# Maximum shift of a host atom and outward shift of the neighbours of point defects in crystals that contain zinc

Below are the maximum shift of a host atom and outward shift of the neighbours of 20 point defects in crystals that contain zinc. The calculations used MACE-MPA-0 as implemented in MACE.

```
crystal,crystal structure,defect,max. shift of a host atom (Å),mean outward shift of neighbours (Å)
MgZn2CdO4,P3m1,"O vacancy (next to 1 Mg and 3 Zn), cell of 31 atoms",0.59,0.25
ZnSiO3,R-3,"Zn-on-Si antisite, cell of 40 atoms",0.29,0.21
MgZnCdO3,Cm,"Cd vacancy (site 2 of 2), cell of 35 atoms",0.59,0.20
MgZnW2O8,P2,"W vacancy (site 2 of 2), cell of 23 atoms",0.31,0.18
Zn2CdTe3,P3m1,"Cd-on-Zn antisite (site 1 of 2), cell of 24 atoms",0.17,0.13
ZnCdO2,R3m,"O vacancy (next to 1 Cd and 3 Zn), cell of 27 atoms",0.44,0.11
InGaZnO4,R3m,"Zn-on-Ga antisite, cell of 28 atoms",0.12,0.08
Zn3Hg2S5,R3m,"S vacancy (site 4 of 5), cell of 29 atoms",1.48,0.04
Mg2Zn3O5,Cm,"Zn-on-Mg antisite (site 1 of 2), cell of 30 atoms",0.03,0.02
Mg3ZnO4,Pm-3m,"O vacancy (next to 6 Mg), cell of 31 atoms",0.02,0.02
Mg7ZnO8,C2/m,"O vacancy (site 4 of 4), cell of 31 atoms",0.50,-0.01
Cu2ZnSnS4,I-4,"Sn vacancy, cell of 31 atoms",0.14,-0.03
Zr3ZnCu2,Fd-3m,"Cu-on-Zr antisite, cell of 24 atoms",0.11,-0.06
Zn2SeS,P-4m2,"Zn vacancy, cell of 31 atoms",0.20,-0.09
ZnCd5Se2S4,Cm,"Cd vacancy (site 2 of 5), cell of 23 atoms",0.29,-0.15
Zn2CdO3,P3m1,"O vacancy (site 3 of 6), cell of 35 atoms",0.29,-0.18
MgZn3Te4,P-43m,"Mg vacancy, cell of 31 atoms",0.19,-0.19
CaZnNiP2,I-4m2,"P vacancy, cell of 24 atoms",0.69,-0.19
ZnCd5Se5S,P3m1,"Cd vacancy (site 3 of 5), cell of 35 atoms",0.24,-0.22
ZnS,zinc blende,"S vacancy, cell of 31 atoms",0.55,-0.29
```

The maximum shift of a host atom ranges from 0.02 Å for the O vacancy in Mg3ZnO4 to 1.48 Å for the S vacancy in Zn3Hg2S5. The maximum shift of a host atom does not follow the outward shift of the neighbours in any clear way here.